## Calculated distance to the site's neighbours and change in volume per atom for point defects in crystals that contain oxygen

Below are 9 point defects in crystals that contain oxygen. For each one, the table gives distance to the site's neighbours and change in volume per atom. The values come from SevenNet-l3i5 calculations in SevenNet 0.13.0.

| crystal | crystal structure | defect | mean distance to neighbours (Å) | change in volume (%) |
|---|---|---|---|---|
| MgZn3O4 | I-42m | Al-doped, cell of 32 atoms | 1.814 | -0.66 |
| SiO2 | C2 | Ga-doped, cell of 24 atoms | 1.838 | 3.12 |
| Re3MoO12 | P4/mmm | F-doped, cell of 32 atoms | 2.004 | 0.73 |
| ZnWO4 | P2/c | As-doped, cell of 24 atoms | 2.014 | 26.78 |
| ZnGaTlO4 | R3m | F-doped, cell of 28 atoms | 2.041 | 1.54 |
| MgZn4CdO6 | P3m1 | 6.25% Mn | 2.085 | 0.61 |
| CuO | P4_2/mmc | 12.5% Cl, +1% biaxial strain in the (001) plane | 2.113 | 4.01 |
| Ta2O5 | Cmmm | Na-doped, cell of 28 atoms | 2.302 | 2.72 |
| Ca4Bi2O | I4/mmm | 10% Te | 3.373 | 0.73 |

The change in volume per atom ranges from -0.66 % for Al-doped MgZn3O4 to 26.78 % for As-doped ZnWO4. Sorting by change in volume per atom gives no clear order in distance to the site's neighbours. The two look unrelated in this set.